Using VASP with r2SCAN, we computed the density of states near the Fermi level and net spin moment per atom of 11 films that contain nickel. The results are listed in the table. Before these calculations, all structures had been relaxed with PBEsol.

| crystal | crystal structure | film | DOS within 0.2 eV of the Fermi level (states/eV per atom) | net moment per atom (μB) |
|---|---|---|---|---|
| CoNi2(0001) | – | 12 Å, Co at the surface | 1.25 | 1.116 |
| Ni2Pd(100) | Immm | 6.5 Å | 1.13 | 0.679 |
| CoNi(11-20) | WC type | 4.9 Å | 0.99 | 1.355 |
| NiPd(001) | C2/m | 13.0 Å | 0.98 | 0.596 |
| Fe2Ni(110) | Cmme | 4.6 Å | 0.83 | 2.186 |
| NiCu(11-20) | WC type | 6.2 Å | 0.82 | 0.301 |
| MnFe3NiPt(110) | P4mm | 7.2 Å | 0.74 | 2.266 |
| Fe3NiP2(100) | Pmn2_1 | 5.3 Å | 0.63 | 1.148 |
| MnGaNi2(100) | I4/mmm | 5.6 Å | 0.59 | 1.148 |
| MnFeNiPd(110) | P4mm | 7.6 Å | 0.55 | 2.045 |
| FeNiB2(010) | Pmc2_1 | 7.8 Å | 0.31 | 0.451 |

Sorting the crystals by density of states near the Fermi level did not bring them into any recognisable order of net spin moment per atom. Although the density of states near the Fermi level of Fe2Ni(110) (0.83 states/eV per atom) was very close to that of NiCu(11-20) (0.82 states/eV per atom), the net spin moment per atom was clearly different: 2.186 μB for Fe2Ni(110) and 0.301 μB for NiCu(11-20). The 3 crystals that contain manganese had a mean net spin moment per atom of 1.820 μB, while the mean for the remaining crystals was 0.979 μB.